**Density and formation energy of crystals that contain zinc**

The following table covers 9 crystals that contain zinc and gives their density and formation energy as calculated with optB86b-vdW in VASP.

| crystal | density (g/cm³) | formation energy (eV/atom) |
|---|---|---|
| Mg3ZnO4 (P4/mmm) | 4.4 | -2.6115 |
| Zn3HgTeSe2S (Pm) | 5.9 | -0.4716 |
| ZnCd2O3 (P-6m2) | 6.5 | -1.1880 |
| MgZn2 (P6_3/mmc) | 5.3 | -0.1308 |
| ZnCrFeNi (P4mm) | 7.8 | 0.2529 |
| Zn2Pb (P6_3/mmc) | 9.2 | 0.0831 |
| Mg2ZnO3 (P-6m2) | 4.0 | -2.4529 |
| Zn2AlAgSe4 (I-42m) | 5.1 | -0.6257 |
| HfZn (CsCl type) | 11.5 | -0.2096 |

The formation energy ranges from -2.6115 eV/atom for Mg3ZnO4 up to 0.2529 eV/atom for ZnCrFeNi. In general, where the density is higher, the formation energy is higher too. Compare ZnCd2O3 and MgZn2. The density of ZnCd2O3 is higher, 6.5 g/cm³ against 5.3 g/cm³, yet its formation energy of -1.1880 eV/atom is lower than the -0.1308 eV/atom of MgZn2. We see a further exception in HfZn versus ZnCrFeNi. The density of HfZn is higher (11.5 g/cm³ against 7.8 g/cm³ for ZnCrFeNi), and still the formation energy of HfZn is lower, at -0.2096 eV/atom against 0.2529 eV/atom.